**Crystals of space group Pmm2: band gaps**

For 13 crystals of space group Pmm2 we ran HSE03 calculations in VASP 6.6.1. The table shows the resulting band gaps. The crystal structures had been relaxed with PBE before these calculations. The mean atomic mass column is not computed by the method. It is fixed by the formula of each crystal.

| crystal | band gap (eV) | mean atomic mass (u) |
|---|---|---|
| AlBiAsP | 0.00 | 85.46 |
| In4SbAs2P | 0.00 | 95.23 |
| BaTiTe2H2 | 0.53 | 73.74 |
| AlInSbAs | 0.57 | 84.62 |
| AlGaSbAs | 0.63 | 73.35 |
| HfWO5 | 0.71 | 63.19 |
| Ga3InAs3P | 0.85 | 72.47 |
| YScAl2N4 | 1.65 | 30.48 |
| Mg3CdTe3S | 1.98 | 75.02 |
| Ba2TiSnO6 | 2.85 | 53.72 |
| HfTi2Pb3O9 | 3.22 | 69.32 |
| ZrTi2Pb3O9 | 3.28 | 63.50 |
| BaSrZr2O6 | 4.43 | 50.34 |

On the whole, a larger band gap goes with a lower mean atomic mass in this table. Expect some exceptions. Not every pair follows this. For ZrTi2Pb3O9 the band gap is 3.28 eV and the mean atomic mass is 63.50 u. For YScAl2N4 they are 1.65 eV and 30.48 u. So the larger band gap here comes with the higher mean atomic mass. Another exception is Mg3CdTe3S: it has a larger band gap than HfWO5 (1.98 eV versus 0.71 eV), but its mean atomic mass is higher (75.02 u versus 63.19 u). The mean band gap is 2.90 eV for the 5 crystals that contain oxygen and 0.78 eV for all others.